Calculations with PBE0@PBE in GPAW gave ionisation energy, electron affinity and minimum direct gap for 10 films with (11-20) faces that contain oxygen. The results are listed below. These calculations start from structures relaxed with another method, PBE.

```json
[
  {"crystal": "Li2NbBiO6(11-20)", "crystal structure": "R-3", "film": "5.3 Å", "ionisation energy (eV)": 8.38, "electron affinity (eV)": 5.179, "minimum direct gap (eV)": 3.241},
  {"crystal": "BaSb2O6(11-20)", "crystal structure": "P-31m", "film": "10.8 Å", "ionisation energy (eV)": 8.75, "electron affinity (eV)": 4.121, "minimum direct gap (eV)": 4.629},
  {"crystal": "AlGaO3(11-20)", "crystal structure": "R-3", "film": "7.4 Å", "ionisation energy (eV)": 8.79, "electron affinity (eV)": 4.104, "minimum direct gap (eV)": 4.688},
  {"crystal": "MgZnO2(11-20)", "crystal structure": "R-3m", "film": "6.1 Å", "ionisation energy (eV)": 6.70, "electron affinity (eV)": 3.240, "minimum direct gap (eV)": 3.458},
  {"crystal": "Na2TaNbO6(11-20)", "crystal structure": "R-3", "film": "11.1 Å", "ionisation energy (eV)": 7.98, "electron affinity (eV)": 2.612, "minimum direct gap (eV)": 5.440},
  {"crystal": "NaLaSeO(11-20)", "crystal structure": "R3m", "film": "16.0 Å", "ionisation energy (eV)": 4.92, "electron affinity (eV)": 1.674, "minimum direct gap (eV)": 3.246},
  {"crystal": "Y2SeO2(11-20)", "crystal structure": "P-3m1", "film": "7.7 Å", "ionisation energy (eV)": 5.44, "electron affinity (eV)": 1.555, "minimum direct gap (eV)": 3.972},
  {"crystal": "BaHgO2(11-20)", "crystal structure": "R-3m", "film": "6.3 Å", "ionisation energy (eV)": 5.58, "electron affinity (eV)": 1.462, "minimum direct gap (eV)": 4.365},
  {"crystal": "LaLuO3(11-20)", "crystal structure": "P3m1", "film": "3.8 Å", "ionisation energy (eV)": 6.21, "electron affinity (eV)": 1.027, "minimum direct gap (eV)": 5.353},
  {"crystal": "LaYO3(11-20)", "crystal structure": "P3m1", "film": "7.6 Å", "ionisation energy (eV)": 5.77, "electron affinity (eV)": 0.780, "minimum direct gap (eV)": 5.246}
]
```

Sorted by electron affinity, the crystals show a mostly rising ionisation energy. A crystal with a larger electron affinity usually has a higher ionisation energy. Compare NaLaSeO(11-20) and LaLuO3(11-20). For NaLaSeO(11-20), the electron affinity is 1.674 eV, for LaLuO3(11-20) it is 1.027 eV. So the electron affinity of NaLaSeO(11-20) is larger. But the ionisation energy of NaLaSeO(11-20), 4.92 eV, is lower than that of LaLuO3(11-20), 6.21 eV. Li2NbBiO6(11-20) and AlGaO3(11-20) form a further exception. Li2NbBiO6(11-20) has the larger electron affinity (5.179 eV, with 4.104 eV for AlGaO3(11-20)). Its ionisation energy is nevertheless lower (8.38 eV, with 8.79 eV for AlGaO3(11-20)). Split the table by whether the crystals contain lanthanum. The 3 that do have a mean electron affinity of 1.160 eV. The others have a mean of 3.182 eV.